# Crystals that contain palladium and their mean nearest-neighbour distance and phonon-limited resistivity at 300 K

The table holds 12 crystals that contain palladium. It lists their mean nearest-neighbour distance and phonon-limited resistivity at 300 K. The unnamed code was used to compute these with r2SCAN. The mean atomic mass does not come from the calculations. The formula fixes it.

```json
[
  {"crystal": "PdTe2 (CdI2 type)", "mean atomic mass (u)": 120.5, "mean nearest-neighbour distance (Å)": 2.72, "resistivity from phonons at 300 K (μΩ cm)": 23.58},
  {"crystal": "AuPd (P4/mmm)", "mean atomic mass (u)": 151.7, "mean nearest-neighbour distance (Å)": 2.84, "resistivity from phonons at 300 K (μΩ cm)": 2.70},
  {"crystal": "Li2PdH2 (I4/mmm)", "mean atomic mass (u)": 24.5, "mean nearest-neighbour distance (Å)": 1.79, "resistivity from phonons at 300 K (μΩ cm)": 11.21},
  {"crystal": "Ag3Pd (Cu3Au type)", "mean atomic mass (u)": 107.5, "mean nearest-neighbour distance (Å)": 2.86, "resistivity from phonons at 300 K (μΩ cm)": 2.18},
  {"crystal": "Cu3Pd (I4/mmm)", "mean atomic mass (u)": 74.3, "mean nearest-neighbour distance (Å)": 2.59, "resistivity from phonons at 300 K (μΩ cm)": 2.17},
  {"crystal": "In2Pd (antifluorite)", "mean atomic mass (u)": 112.0, "mean nearest-neighbour distance (Å)": 2.77, "resistivity from phonons at 300 K (μΩ cm)": 5.94},
  {"crystal": "Cu3Pd (P6_3/mmc)", "mean atomic mass (u)": 74.3, "mean nearest-neighbour distance (Å)": 2.56, "resistivity from phonons at 300 K (μΩ cm)": 2.97},
  {"crystal": "InPd5 (R32)", "mean atomic mass (u)": 107.8, "mean nearest-neighbour distance (Å)": 2.78, "resistivity from phonons at 300 K (μΩ cm)": 8.01},
  {"crystal": "V3Pd2 (I4/mmm)", "mean atomic mass (u)": 73.1, "mean nearest-neighbour distance (Å)": 2.57, "resistivity from phonons at 300 K (μΩ cm)": 22.20},
  {"crystal": "Cu7Pd (Fm-3m)", "mean atomic mass (u)": 68.9, "mean nearest-neighbour distance (Å)": 2.57, "resistivity from phonons at 300 K (μΩ cm)": 2.44},
  {"crystal": "In4AuPd (P4/mmm)", "mean atomic mass (u)": 127.1, "mean nearest-neighbour distance (Å)": 2.79, "resistivity from phonons at 300 K (μΩ cm)": 6.85},
  {"crystal": "LiPd (CsCl type)", "mean atomic mass (u)": 56.7, "mean nearest-neighbour distance (Å)": 2.56, "resistivity from phonons at 300 K (μΩ cm)": 2.70}
]
```

Knowing the mean nearest-neighbour distance does not help to predict the phonon-limited resistivity at 300 K for these crystals. The 3 crystals that contain copper have a mean phonon-limited resistivity at 300 K of 2.53 μΩ cm. The remaining crystals average 9.49 μΩ cm. The highest phonon-limited resistivity at 300 K belongs to PdTe2, with 23.58 μΩ cm. The lowest belongs to Cu3Pd (I4/mmm), with 2.17 μΩ cm.